## Table of change in volume per atom, maximum gap near the Fermi level, substitution energy and distance to the site's neighbours: antimony-doped crystals that contain germanium

Each row gives the calculated change in volume per atom, maximum gap near the Fermi level, substitution energy and distance to the site's neighbours of one of 9 antimony-doped crystals that contain germanium (PBE, the unnamed code).

| crystal | crystal structure | defect | change in volume (%) | max. gap near the Fermi level (eV) | substitution energy (eV) | mean distance to neighbours (Å) |
|---|---|---|---|---|---|---|
| MgZnSiGeO6 | R3 | Sb-doped, cell of 40 atoms | 6.2 | 2.1 | 7.430 | 2.30 |
| Si3Ge3N8 | Cc | Sb-doped, cell of 28 atoms | 3.5 | 1.2 | 3.324 | 2.07 |
| Zn2GeSnN4 | Pc | Sb-doped, cell of 32 atoms | 2.9 | 0.5 | 2.424 | 2.04 |
| ZrSi2Ge2SnN8 | Pm | Sb-doped, cell of 42 atoms | 1.8 | 1.4 | 2.706 | 2.10 |
| SiGe | P1 | Sb-doped, cell of 48 atoms | 1.4 | 0.5 | 0.907 | 2.61 |
| SiGeSnN4 | P2_1/m | Sb-doped, cell of 28 atoms | 1.2 | 1.1 | 1.915 | 2.07 |
| Si3Ge2 | C2/m | Sb-doped, cell of 40 atoms | 1.0 | 0.5 | 0.915 | 2.64 |
| SiGe2Sn3N8 | Pm | Sb-doped, cell of 42 atoms | 0.9 | 0.6 | 1.575 | 2.05 |
| Si5Ge3 | P-43m | Sb-doped, cell of 64 atoms | 0.8 | 0.6 | 0.975 | 2.59 |

Broadly, substitution energy and maximum gap near the Fermi level rise together, so a higher substitution energy usually means a larger maximum gap near the Fermi level. Compare Sb-doped Zn2GeSnN4 and Sb-doped Si5Ge3: the substitution energy is 2.424 eV against 0.975 eV, so higher for Sb-doped Zn2GeSnN4, but the maximum gap near the Fermi level of Sb-doped Zn2GeSnN4, 0.5 eV, is smaller than the 0.6 eV of Sb-doped Si5Ge3.

The energies given are those of neutral defects, taking atoms from or giving them to the pure elements.